### Films with (11-20) faces that contain nitrogen: minimum direct gap and electron affinity

For 15 films with (11-20) faces that contain nitrogen, I ran PBE calculations in CP2K 2026.2 and collected the minimum direct gap and electron affinity in the table below. Before these calculations, the structures had been relaxed with PBEsol.

| crystal | crystal structure | film | minimum direct gap (eV) | electron affinity (eV) |
|---|---|---|---|---|
| ZnGeN2(11-20) | R3m | 6.4 Å | 0.801 | 4.87 |
| InN(11-20) | wurtzite | 5.3 Å | 0.442 | 4.82 |
| AlIn3N4(11-20) | P3m1 | 8.6 Å | 0.680 | 4.68 |
| In3As2N(11-20) | P3m1 | 8.1 Å | 0.595 | 4.43 |
| Al3AsN2(11-20) | P3m1 | 4.9 Å | 0.593 | 4.08 |
| B2PN(11-20) | P3m1 | 8.6 Å | 0.970 | 3.89 |
| In3AsPN(11-20) | P3m1 | 4.0 Å | 1.631 | 3.83 |
| ScInN2(11-20) | R-3m | 9.8 Å | 0.525 | 3.71 |
| GaAlN2(11-20) | R3m | 9.4 Å | 2.219 | 3.61 |
| ScAl2InN4(11-20) | P3m1 | 5.0 Å | 1.284 | 3.47 |
| Sc3InN4(11-20) | R-3m | 6.4 Å | 1.129 | 2.98 |
| MgSiN2(11-20) | P3m1 | 9.3 Å | 1.774 | 2.98 |
| BN(11-20) | wurtzite | 6.4 Å | 4.037 | 2.84 |
| AlBN2(11-20) | P3m1 | 7.1 Å | 2.506 | 2.48 |
| YAlN2(11-20) | P3m1 | 3.4 Å | 1.801 | 1.91 |

- There is a tendency for the minimum direct gap to be smaller where the electron affinity is larger.
- ZnGeN2(11-20) has a larger electron affinity than ScInN2(11-20) (4.87 eV vs. 3.71 eV), yet the minimum direct gap of ZnGeN2(11-20) is larger: 0.801 eV vs. 0.525 eV.
- Of all entries, BN(11-20) has the largest minimum direct gap (4.037 eV), while the minimum direct gap of InN(11-20) is smallest (0.442 eV).
- Of these crystals, 3 contain boron. Their mean minimum direct gap is 2.504 eV, while the others have a mean of 1.123 eV.